Results for crystals of three elements: density, volume per atom and minimum direct gap

For 11 crystals of three elements I calculated the density, volume per atom and minimum direct gap with HSE06, using the unnamed plane-wave code, and the following table sets out the results. The mean atomic mass is taken from the formula, so it is not a calculated result like the rest of the table.

```
crystal  structure  density (g/cm³)  volume per atom (Å³)  mean atomic mass (u)  minimum direct gap (eV)
ScSiO         R-3m             3.38                  14.6                 29.68                      1.5
ZrTiO4      Pmc2_1             3.03                  18.5                 33.85                      4.7
SrTiO3         R-3             4.63                  13.2                 36.70                      5.4
CdCN2         R-3m             4.75                  13.3                 38.11                      3.7
Hf2CN4       P-3m1             8.19                  12.3                 60.72                      3.8
GaBiO3        Pcca             7.74                  14.0                 65.34                      3.2
InAgS2       I-42d             4.80                  24.8                 71.70                      1.5
MgHgS2        P3m1             4.93                  24.3                 72.25                      1.7
CdSn5S6       C2/m             5.12                  24.3                 74.86                      0.7
ZnBeTe2      I-42d             5.38                  25.4                 82.40                      2.9
Ag3PSe4     Pmn2_1             5.50                  25.3                 83.81                      1.3
```

As a rough rule, the higher the mean atomic mass, the larger the volume per atom, with some exceptions. I would point to Hf2CN4 and ScSiO as a case that goes against this. Although Hf2CN4 has the higher mean atomic mass (60.72 u, compared with 29.68 u), its volume per atom (12.3 Å³) is smaller than that of ScSiO (14.6 Å³).